This table holds minimum direct gaps for 14 crystals of space group C2/m. The calculations used HSE03 as implemented in the unnamed plane-wave code. Geometries were taken from an earlier relaxation with PBE. The mean atomic mass is not a calculated result. It follows from the formula.

| crystal | mean atomic mass (u) | minimum direct gap (eV) |
|---|---|---|
| ZrO2 | 41 | 5.952 |
| Si3GeO8 | 24 | 5.294 |
| Zr3HfO8 | 48 | 4.963 |
| TiO2 | 27 | 4.246 |
| Nb2O5 | 38 | 3.892 |
| Hf3GeO8 | 61 | 3.684 |
| HfTi3O8 | 38 | 3.182 |
| HfSn3O8 | 55 | 3.119 |
| GeO2 | 35 | 3.100 |
| Ti3GeO8 | 29 | 2.684 |
| LaInCu2O4 | 56 | 2.183 |
| GeSn3O8 | 46 | 2.097 |
| Li7InO4 | 19 | 1.987 |
| Pb6Te2SeS3 | 139 | 0.887 |

In minimum direct gap, Pb6Te2SeS3 sits at the bottom with 0.887 eV. ZrO2 sits at the top with 5.952 eV. There is no clear trend between minimum direct gap and mean atomic mass among these crystals.